In the table below, 10 crystals of space group R-3m are listed together with their mean nearest-neighbour distance and density, which were calculated with MACE-MPA-0 using MACE. The mean atomic mass in the table is not a result of the calculations but follows from the formula.

```
crystal     mean nearest-neighbour distance (Å)  density (g/cm³)  mean atomic mass (u)
NaLi3Nb4N8                                2.179              4.9                 32.97
TiNbN2                                    2.139              6.9                 42.20
Al3Ru                                     2.604              5.0                 45.50
Na4HgP2                                   2.699              3.2                 50.64
NdCuO2                                    1.966              5.7                 59.95
LiYSe2                                    2.856              4.5                 63.45
Ba2PCl                                    3.243              4.0                 85.27
GeSnTe2                                   3.064              6.2                111.63
CdPb6Se7                                  3.064              7.8                136.31
HgPb                                      3.379             11.7                203.89
```

A larger mean nearest-neighbour distance tends to go with a higher mean atomic mass in this table. An exception is found in NaLi3Nb4N8 and NdCuO2: NaLi3Nb4N8 has the larger mean nearest-neighbour distance of the two (2.179 Å against 1.966 Å), yet its mean atomic mass is lower than that of NdCuO2 (32.97 u against 59.95 u). The mean nearest-neighbour distance ranges from 1.966 Å for NdCuO2 to 3.379 Å for HgPb.